# Calculated minimum direct gaps of crystals that contain lanthanum

The following table gives 8 crystals that contain lanthanum together with their minimum direct gaps, as obtained from PBEsol calculations run in Quantum ESPRESSO. The mean atomic mass in the table is not a calculated result. It follows directly from the chemical formula.

| crystal | structure | mean atomic mass (u) | minimum direct gap (eV) |
|---|---|---|---|
| LaCrO3 | R-3c | 48 | 1.35 |
| La4SeS3O4 | Cm | 66 | 1.68 |
| La2YAlO6 | P4/mmm | 49 | 1.71 |
| Sr2LaTaO6 | Pmm2 | 59 | 2.64 |
| NaLa3Au2O6 | C2/m | 77 | 2.80 |
| La2NCl3 | Ibam | 66 | 3.29 |
| KLaHfO4 | P4/nmm | 60 | 3.52 |
| La2ScAlO6 | R-3 | 45 | 4.43 |

We looked for a connection between minimum direct gap and mean atomic mass in these data but found none that is clear. A similar minimum direct gap does not guarantee a similar mean atomic mass. La4SeS3O4 has 1.68 eV and La2YAlO6 has 1.71 eV, yet their mean atomic mass values are 66 u and 49 u. At one end of the range is La2ScAlO6, whose minimum direct gap is largest in the table at 4.43 eV, and at the other end is LaCrO3, whose minimum direct gap is smallest, at 1.35 eV.